### Lattice parameter a and formation energy in a set of crystals of space group Pmm2 that contain tellurium

I used Quantum ESPRESSO 7.5 with PBEsol to calculate the lattice parameter a and formation energy of 11 crystals of space group Pmm2 that contain tellurium, and the table lists the results. The mean atomic mass follows directly from the formula and does not depend on the calculations.

| crystal | a (Å) | formation energy (eV/atom) | mean atomic mass (u) |
|---|---|---|---|
| Na2Mg2TeC | 4.16 | 0.0950 | 39.03 |
| KGaTeO | 3.19 | -1.0352 | 63.10 |
| MgZnTeSe | 4.21 | -0.7350 | 74.06 |
| Al5Sb3Te3 | 4.27 | -0.2269 | 80.27 |
| MgZn5Te6 | 4.33 | -0.4519 | 93.07 |
| Mg2Cd4Te5Se | 4.54 | -0.5423 | 101.27 |
| Zn2Cd4Te5Se | 4.44 | -0.3945 | 108.11 |
| MgPbTeSe | 4.35 | -0.6463 | 109.52 |
| Cd4Te3Se | 4.53 | -0.4072 | 113.93 |
| ZnCdHg2Te4 | 4.52 | -0.2410 | 136.17 |
| ZnHg2PbTe4 | 4.54 | -0.1530 | 148.02 |

Crystals that contain cadmium, of which there are 4, average 4.51 Å in lattice parameter a, while the others average 4.15 Å. Crystals with a larger lattice parameter a mostly have a higher mean atomic mass as well. Compared with ZnCdHg2Te4, Mg2Cd4Te5Se has a larger lattice parameter a, 4.54 Å against 4.52 Å. Its mean atomic mass, however, is lower: 101.27 u for Mg2Cd4Te5Se and 136.17 u for ZnCdHg2Te4.